Computed Drude plasma energy and product of resistivity and mean free path for crystals of the CsCl type

The table below lists the Drude plasma energy and product of resistivity and mean free path of 16 crystals of the CsCl type, calculated with LDA in FLEUR. All structures had first been relaxed with a separate method, PBEsol. The formula alone determines the mean atomic mass, so that column is not a result of the calculations.

| crystal | Drude plasma energy (eV) | resistivity × mean free path (×10⁻¹⁶ Ω m²) | mean atomic mass (u) |
|---|---|---|---|
| AlNi | 7.31 | 7.22 | 43 |
| AlCo | 4.11 | 16.51 | 43 |
| AlRh | 4.93 | 16.93 | 65 |
| MgPd | 7.63 | 8.01 | 65 |
| MgAg | 8.53 | 9.08 | 66 |
| TiMo | 8.69 | 3.66 | 72 |
| ScRu | 7.55 | 6.26 | 73 |
| CaPd | 4.65 | 16.82 | 73 |
| CuPd | 5.98 | 8.59 | 85 |
| NbMo | 8.57 | 6.17 | 94 |
| BaZn | 5.09 | 12.86 | 101 |
| LaZn | 5.06 | 10.76 | 102 |
| InPd | 7.77 | 8.70 | 111 |
| ScPt | 7.29 | 7.10 | 120 |
| TaMo | 8.24 | 6.59 | 138 |
| WMo | 7.82 | 6.79 | 140 |

TiMo has the highest Drude plasma energy, 8.69 eV, and AlCo the lowest, 4.11 eV. Compare the product of resistivity and mean free path and Drude plasma energy columns: a larger product of resistivity and mean free path tends to go with a lower Drude plasma energy.

An exception is MgAg: its product of resistivity and mean free path is larger than that of ScRu (9.08 ×10⁻¹⁶ Ω m² against 6.26 ×10⁻¹⁶ Ω m²), yet its Drude plasma energy is higher (8.53 eV against 7.55 eV). The same happens with InPd and ScPt: the product of resistivity and mean free path of InPd is larger (8.70 ×10⁻¹⁶ Ω m² against 7.10 ×10⁻¹⁶ Ω m²), but its Drude plasma energy of 7.77 eV is higher than the 7.29 eV of ScPt. Take the 4 crystals that contain molybdenum. Their mean Drude plasma energy is 8.33 eV, against 6.33 eV for the others.